Calculated values of mean nearest-neighbour distance and density of states near the Fermi level for 7 crystals that contain carbon are collected in the table. All calculations used PBEsol and were run in VASP.

| crystal | structure | mean nearest-neighbour distance (Å) | DOS within 0.2 eV of the Fermi level (states/eV per atom) |
|---|---|---|---|
| Si4Ge4SnC | Cm | 2.23 | 0.080 |
| GaAgC | half-Heusler | 2.36 | 0.184 |
| SrHg2CO | P3m1 | 2.33 | 0.230 |
| Si5GeC2 | R3m | 2.07 | 0.241 |
| Nb4VC5 | R-3m | 2.18 | 0.423 |
| TiNb2CN2 | P3m1 | 2.16 | 0.445 |
| GdNi2B2C | I4/mmm | 1.85 | 0.457 |

No crystal in the table exceeds GaAgC in mean nearest-neighbour distance, at 2.36 Å, and none falls below GdNi2B2C, at 1.85 Å. Ordered by mean nearest-neighbour distance, the crystals fall roughly into the reverse order of density of states near the Fermi level. GaAgC is an exception: its mean nearest-neighbour distance is larger than that of Si4Ge4SnC (2.36 Å against 2.23 Å), yet its density of states near the Fermi level is higher (0.184 states/eV per atom against 0.080 states/eV per atom).